A table of maximum atomic spin moment, surface energy and density of states near the Fermi level for films with (110) faces

The maximum atomic spin moment, surface energy and density of states near the Fermi level of 9 films with (110) faces fill the table below. None of these numbers is measured. GPAW computes them all with PBEsol.

| crystal | crystal structure | film | max. spin moment of an atom (μB) | surface energy (J/m²) | DOS within 0.2 eV of the Fermi level (states/eV per atom) |
|---|---|---|---|---|---|
| Mn2AuIr(110) | P4/mmm | 7.9 Å | 3.8 | 2.1 | 1.1 |
| MnNiSb(110) | half-Heusler | 6.2 Å | 3.7 | 1.5 | 0.4 |
| Fe(110) | bcc | 11.9 Å | 2.4 | 2.9 | 1.1 |
| CrN(110) | rock salt | 4.3 Å | 2.1 | 2.3 | 0.8 |
| BeCo(110) | CsCl type | 7.3 Å | 0.8 | 3.6 | 1.0 |
| Ni(110) | fcc | 14.7 Å | 0.8 | 2.7 | 1.7 |
| CoGe(110) | CsCl type | 12.2 Å | 0.7 | 0.8 | 0.6 |
| CoNiSi2(110) | Pmm2 | 4.3 Å | 0.0 | 1.5 | 0.8 |
| CoSi2(110) | P4/mmm | 9.5 Å | 0.0 | 1.4 | 0.5 |

Crystals with a higher density of states near the Fermi level mostly have a higher surface energy as well. With a density of states near the Fermi level of 1.7 states/eV per atom, Ni(110) outranks BeCo(110) at 1.0 states/eV per atom. Its surface energy, however, comes out lower: 2.7 J/m² for Ni(110) against 3.6 J/m² for BeCo(110). Between CoGe(110), at 0.8 J/m², and BeCo(110), at 3.6 J/m², lie the surface energies of all the other crystals.